**Elastic constant C13, volume per atom, elastic constant C44 and Poisson's ratio of crystals of three elements: calculated values**

We calculated the elastic constant C13, volume per atom, elastic constant C44 and Poisson's ratio of 6 crystals of three elements using PET-OMat-S as implemented in UPET. The table below collects the values.

| crystal | C13 (GPa) | volume per atom (Å³) | C44 (GPa) | Poisson's ratio |
|---|---|---|---|---|
| GaAlSb2 (R3m) | 23 | 30.13 | 25.6 | 0.25 |
| DyFePd4 (P-6m2) | 94 | 17.70 | 35.3 | 0.35 |
| LaMg2Ge2 (P-3m1) | 39 | 25.38 | 27.4 | 0.30 |
| TiCrC2 (P4/mmm) | 86 | 9.39 | 135.2 | 0.22 |
| Mn4Ga5Ni (P4/mmm) | 81 | 13.21 | 80.9 | 0.25 |
| Pt6SiGe2 (P-6) | 156 | 15.58 | 54.6 | 0.44 |

At one end of the range was GaAlSb2, with a volume per atom of 30.13 Å³. At the other was TiCrC2, with 9.39 Å³. Sorting the crystals by volume per atom gave exactly the reverse of their order by elastic constant C44, without exception.